Table: effective electron mass and mean nearest-neighbour distance of single layers that contain sulfur

This table collects calculated effective electron mass and mean nearest-neighbour distance for 8 single layers that contain sulfur. The calculations used r2SCAN and were carried out in VASP.

| crystal | electron mass (mₑ) | mean nearest-neighbour distance (Å) |
|---|---|---|
| ZrS3 | 0.554 | 2.335 |
| In4TeSeS2 | 0.225 | 2.589 |
| ReMoS4 | 1.259 | 2.385 |
| NbReWS6 | 1.118 | 2.404 |
| Mo2TeSe2S | 0.478 | 2.499 |
| Ga8Se5S3 | 0.267 | 2.390 |
| GeSb2Te3S | 0.184 | 2.876 |
| Ga8TeSe3S4 | 0.344 | 2.414 |

The mean nearest-neighbour distance mostly decreases as the effective electron mass increases, with some exceptions. Compare Mo2TeSe2S and Ga8Se5S3: the effective electron mass is 0.478 mₑ for Mo2TeSe2S and 0.267 mₑ for Ga8Se5S3, so Mo2TeSe2S has the larger effective electron mass. Its mean nearest-neighbour distance is nevertheless larger, at 2.499 Å against 2.390 Å. Of the crystals in the table, GeSb2Te3S has the largest mean nearest-neighbour distance, at 2.876 Å, and ZrS3 has the smallest mean nearest-neighbour distance, at 2.335 Å.